**Results for films that contain copper: work function and mean nearest-neighbour distance**

The table below gives the work function and mean nearest-neighbour distance of 11 films that contain copper, all calculated with PBE in the unnamed code.

| crystal | crystal structure | film | work function (eV) | mean nearest-neighbour distance (Å) |
|---|---|---|---|---|
| CuO(101) | P4_2/mmc | 5.1 Å | 5.57 | 1.856 |
| Sr2CuO3(001) | Immm | 19.0 Å | 2.19 | 2.151 |
| Ca3Cu2Cl2O4(101) | I4/mmm | 7.6 Å | 5.36 | 2.209 |
| Al2NiCu(010) | Cm | 7.3 Å | 4.23 | 2.441 |
| Co2Cu(001) | P2/m | 18.5 Å | 4.88 | 2.452 |
| Al2Cu2Pt(001) | – | 13 Å, Cu at the surface | 3.79 | 2.511 |
| Al2CuIr(110) | Cmme | 10.8 Å | 4.73 | 2.529 |
| AlCuAg(100) | – | 8 Å, Ag at the surface | 4.10 | 2.582 |
| Zn2Cu3Au(001) | – | 13 Å, Zn at the surface | 4.34 | 2.597 |
| CuAu(110) | P4/mmm | 10.3 Å | 4.82 | 2.681 |
| CuAu6(11-20) | R-3m | 4.4 Å | 4.99 | 2.762 |

The mean nearest-neighbour distance and the work function seem to vary quite independently of each other in these crystals. The mean nearest-neighbour distance ranges from 1.856 Å for CuO(101) up to 2.762 Å for CuAu6(11-20).